## Minimum optical phonon frequency, elastic constant C13 and bulk modulus of crystals that contain carbon

The table lists the minimum optical phonon frequency, elastic constant C13 and bulk modulus of 6 crystals that contain carbon, calculated with rev-vdW-DF2 in VASP 6.6.1.

| crystal | structure | min. optical phonon at Γ (cm⁻¹) | C13 (GPa) | bulk modulus (GPa) |
|---|---|---|---|---|
| GeSiC2 | P-6m2 | 46.2 | 3.3 | 84.7 |
| GePbC2 | P-6m2 | −275.4 | 9.8 | 60.1 |
| ZrSiC2 | P-6m2 | −388.6 | 55.8 | 142.6 |
| SiSnC2 | P-6m2 | −187.1 | 7.7 | 74.1 |
| TiSiC2 | P-6m2 | −281.4 | 52.1 | 163.0 |
| AlBCO | P3m1 | 135.6 | 14.6 | 98.0 |

Elastic constant C13 and bulk modulus tend to rise together: a higher elastic constant C13 mostly means a higher bulk modulus. GePbC2 is an exception: its elastic constant C13 is higher than that of GeSiC2 (9.8 GPa against 3.3 GPa), yet its bulk modulus is lower (60.1 GPa against 84.7 GPa). The elastic constant C13 is highest for ZrSiC2 and lowest for GeSiC2, at 55.8 GPa and 3.3 GPa. Phonon frequencies listed as negative are imaginary. A structure with such a mode is not stable in the form given.